In this round I calculated band gap, mean nearest-neighbour distance, minimum optical phonon frequency and maximum zone-centre phonon frequency without LO shift for 17 crystals of space group Cm using the unnamed plane-wave code with PBEsol, and I list the values here.

\begin{tabular}{lrrrr}
\hline
crystal & band gap (eV) & mean nearest-neighbour distance (Å) & min. optical phonon at Γ (cm⁻¹) & max. phonon at Γ, no LO shift (cm⁻¹) \\
\hline
ZnCdHg4Te6 & 0.0 & 2.7375 & 22.37 & 167.44 \\
ZnCdHg4Se6 & 0.0 & 2.5602 & 22.89 & 198.02 \\
ZnHgSe2 & 0.0 & 2.4973 & 19.32 & 208.52 \\
ZnInCuSe3 & 0.0 & 2.4272 & 52.08 & 226.11 \\
Ge6Te2Se3S & 0.3 & 2.6520 & 41.17 & 236.85 \\
TaWMo3 & 0.0 & 2.7050 & 140.41 & 248.88 \\
CaMg3Se4 & 2.4 & 2.5904 & 39.74 & 299.36 \\
ZnCd3HgS5 & 0.7 & 2.4435 & 28.82 & 306.40 \\
In4SbP3 & 0.0 & 2.5726 & 37.59 & 319.44 \\
In7AsP6 & 0.4 & 2.5502 & 47.70 & 328.91 \\
CdCu2SiTe3Se & 0.3 & 2.4713 & 41.98 & 364.06 \\
W2MoSi5Ge & 0.0 & 2.5896 & 154.87 & 427.22 \\
Cu2HgSiTeSeS2 & 0.3 & 2.3115 & 26.02 & 444.94 \\
Li2MgSiSe3S & 2.4 & 2.3005 & 72.38 & 485.57 \\
In5BP6 & 0.6 & 2.2967 & 58.17 & 581.15 \\
AlIn3N4 & 0.4 & 2.0206 & 88.30 & 630.31 \\
NbW2CN2 & 0.0 & 2.1673 & 179.72 & 675.94 \\
\hline
\end{tabular}

I find the highest maximum zone-centre phonon frequency without LO shift for NbW2CN2, at 675.94 cm⁻¹, and the lowest maximum zone-centre phonon frequency without LO shift for ZnCdHg4Te6, at 167.44 cm⁻¹. Broadly, a crystal with a higher maximum zone-centre phonon frequency without LO shift has a smaller mean nearest-neighbour distance in these results. The trend fails for W2MoSi5Ge and ZnInCuSe3. W2MoSi5Ge leads in maximum zone-centre phonon frequency without LO shift, 427.22 cm⁻¹ to 226.11 cm⁻¹, and yet its mean nearest-neighbour distance of 2.5896 Å is larger than the 2.4272 Å of ZnInCuSe3. I split the table: the mean maximum zone-centre phonon frequency without LO shift is 221.30 cm⁻¹ for the 5 crystals that contain zinc and 420.22 cm⁻¹ for the remaining ones.